# Calculated maximum shift of a host atom, outward shift of the neighbours and maximum gap near the Fermi level of chlorine vacancies

Using VASP 6.6.1 and r2SCAN, we calculated the maximum shift of a host atom, outward shift of the neighbours and maximum gap near the Fermi level of 11 chlorine vacancies, and the table that follows lists them for each crystal.

| crystal | crystal structure | defect | max. shift of a host atom (Å) | mean outward shift of neighbours (Å) | max. gap near the Fermi level (eV) |
|---|---|---|---|---|---|
| NaCl | rock salt | Cl vacancy, cell of 31 atoms | 0.01 | −0.007 | 4.3 |
| KCl | rock salt | Cl vacancy, cell of 31 atoms | 0.02 | 0.017 | 4.5 |
| KNa4Cl5 | R-3m | Cl vacancy (site 1 of 3), cell of 29 atoms | 0.02 | −0.005 | 4.1 |
| BaClF | P4/nmm | Cl vacancy, cell of 23 atoms | 0.02 | −0.008 | 4.6 |
| CsCl | rock salt | Cl vacancy, cell of 31 atoms | 0.03 | 0.031 | 4.5 |
| K5ICl4 | R-3m | Cl vacancy (site 2 of 2), cell of 29 atoms | 0.04 | 0.034 | 2.7 |
| LaCl3 | P6_3/m | Cl vacancy, cell of 23 atoms | 0.14 | −0.036 | 3.9 |
| KNaCl2 | P4/mmm | Cl vacancy (next to 4 K and 2 Na), cell of 31 atoms | 0.16 | 0.001 | 4.4 |
| AgCl | rock salt | Cl vacancy, cell of 31 atoms | 0.71 | −0.707 | 1.8 |
| CsRbICl | P4mm | Cl vacancy, cell of 31 atoms | 0.74 | 0.195 | 4.0 |
| Cu4I3Cl | P-43m | Cl vacancy, cell of 31 atoms | 0.88 | −0.881 | 2.0 |

If you plot the maximum gap near the Fermi level against the maximum shift of a host atom, most points follow a falling trend, so a larger maximum shift of a host atom usually means a smaller maximum gap near the Fermi level. Not every pair follows the trend. Compare the Cl vacancy in CsCl and the Cl vacancy in NaCl: the maximum shift of a host atom is 0.03 Å for the Cl vacancy in CsCl and 0.01 Å for the Cl vacancy in NaCl, while the maximum gap near the Fermi level is 4.5 eV and 4.3 eV, so here the maximum gap near the Fermi level is larger for the crystal whose maximum shift of a host atom is larger. Of all the crystals here, the Cl vacancy in BaClF has the largest maximum gap near the Fermi level (4.6 eV), while the Cl vacancy in AgCl has the smallest (1.8 eV).